Distance to the site's neighbours and change in volume per atom for a set of point defects in crystals that contain tin

This table contains 12 point defects in crystals that contain tin and their distance to the site's neighbours and change in volume per atom, each calculated with PET-MAD-S 1.6 in UPET 0.3.1.

| crystal | crystal structure | defect | mean distance to neighbours (Å) | change in volume (%) |
|---|---|---|---|---|
| BaSn5 | P6/mmm | 16.7% Sr | 3.7034 | −0.776 |
| Ge2Sn2Te3Se | Cm | 8.33% Br | 3.2196 | −0.520 |
| SnS | rock salt | Pb-doped, cell of 32 atoms | 2.9554 | 0.529 |
| Sn | I4_1/amd | 6.25% Al | 2.9306 | −2.291 |
| Cu2ZnSnS4 | I-4 | 25% Cl | 2.6366 | 1.342 |
| SiGeSn2 | Pmm2 | 25% As | 2.6079 | −3.630 |
| GeSn | R-3m | 25% P | 2.5761 | −0.229 |
| Si7Sn | R3m | 14.3% Al | 2.5100 | 3.581 |
| Si3Sn | R3m | 25% As | 2.4776 | −2.787 |
| SnS2 | Fd-3m | Ti-doped, cell of 24 atoms | 2.4679 | −1.443 |
| Si3Sn5 | Cm | 20% C | 2.3149 | −17.480 |
| ZnAl2SnO6 | P-3m1 | In-doped, cell of 40 atoms | 2.0419 | 1.682 |

Within this set, the change in volume per atom does not follow the distance to the site's neighbours in any clear way. Si7Sn with 14.3% Al shows the largest change in volume per atom, 3.581 %, while Si3Sn5 with 20% C shows the smallest change in volume per atom, −17.480 %.